Below we give the minimum direct gap, energy above the bulk, layer spacing and mean nearest-neighbour distance for 9 sheets that contain hafnium, as calculated with r2SCAN+D3(BJ) in GPAW.

| crystal | form | minimum direct gap (eV) | energy above the bulk (J/m²) | layer spacing (Å) | mean nearest-neighbour distance (Å) |
|---|---|---|---|---|---|
| Hf2TeSeS2 | 2 layers | 0.4 | 0.326 | 6.31 | 2.6167 |
| HfSe2 | 2 layers | 1.8 | 0.349 | 6.24 | 2.6685 |
| ZrHfS4 | 2 layers | 1.5 | 0.349 | 5.89 | 2.5456 |
| Hf3Se5S | 2 layers | 1.7 | 0.339 | 6.20 | 2.6105 |
| HfPt3Te4Se4 | 2 layers | 0.4 | 0.467 | 5.94 | 2.5965 |
| HfSnS4 | 2 layers | 1.4 | 0.306 | 5.95 | 2.5452 |
| HfS2 | 3 layers | 2.3 | 0.341 | 5.89 | 2.5419 |
| Hf3SeS5 | 3 layers | 1.9 | 0.335 | 5.97 | 2.5542 |
| Hf2SeS3 | 2 layers | 1.3 | 0.332 | 6.01 | 2.5601 |

The mean nearest-neighbour distance and the layer spacing follow a common trend: where the mean nearest-neighbour distance is larger, the layer spacing is usually larger too. HfPt3Te4Se4 and Hf3SeS5 illustrate a departure: the mean nearest-neighbour distance is 2.5965 Å for HfPt3Te4Se4 and 2.5542 Å for Hf3SeS5, but the layer spacing of HfPt3Te4Se4 (5.94 Å) is smaller than that of Hf3SeS5 (5.97 Å).